Each row is one of 14 crystals that contain lanthanum, with its volume per atom, density and formation energy as calculated with PBE in SIESTA.

```
crystal,structure,volume per atom (Å³),density (g/cm³),formation energy (eV/atom)
LaScO3,Pnma,13.55,5.7,-3.698
BaLa2Cu2O6,I4/mmm,14.44,6.7,-2.300
La2YScO6,P3m1,14.61,5.8,-3.437
LaScO3,P2_1/m,16.29,4.7,-3.548
LiLaSnP2,Pmmm,21.68,5.0,-0.753
LaPd2Sb2,P4/nmm,23.72,8.3,-0.838
La2AsN,P4/mmm,24.85,6.1,-1.179
LaH2F,P4/mmm,24.90,2.7,-1.525
La2ZnNiSb4,P-4m2,25.41,7.3,-0.687
La2ZnAu,P4/mmm,26.50,8.5,-0.479
LaMg2,Immm,28.06,3.7,-0.068
La6ZnAlC2,P4/mmm,28.42,5.6,-0.133
La2Y2Bi3Sb,Pmm2,33.80,7.4,-1.037
La2Y2Bi3Sb,P4/mmm,33.83,7.4,-1.018
```

On the whole, volume per atom and formation energy go up together, in the sense that crystals whose volume per atom is larger mostly have a higher formation energy. Not every pair fits. With 33.80 Å³, La2Y2Bi3Sb (Pmm2) has a larger volume per atom than La2ZnNiSb4 (25.41 Å³), and still its formation energy of -1.037 eV/atom is lower than that of La2ZnNiSb4, -0.687 eV/atom.